The following table gives the lattice parameter a and density for 8 crystals of the CdI2 type that contain selenium. Every entry is the result of an r2SCAN+rVV10 calculation performed with the unnamed plane-wave code.

```
crystal  a (Å)  density (g/cm³)
TaSe2     3.49              8.5
HfSe2     3.75              7.4
MoSe2     3.30              6.8
NiSe2     3.54              6.6
NbSe2     3.49              6.3
Se2C      3.09              5.6
ZrSe2     3.79              5.4
SiSe2     3.48              4.7
```

Of the crystals in the table, ZrSe2 has the largest lattice parameter a, 3.79 Å, and Se2C the smallest, 3.09 Å. For these crystals, lattice parameter a and density seem to vary independently of one another. With a lattice parameter a of 3.49 Å, TaSe2 is very close to SiSe2 at 3.48 Å. The density, on the other hand, is 8.5 g/cm³ for TaSe2 and 4.7 g/cm³ for SiSe2.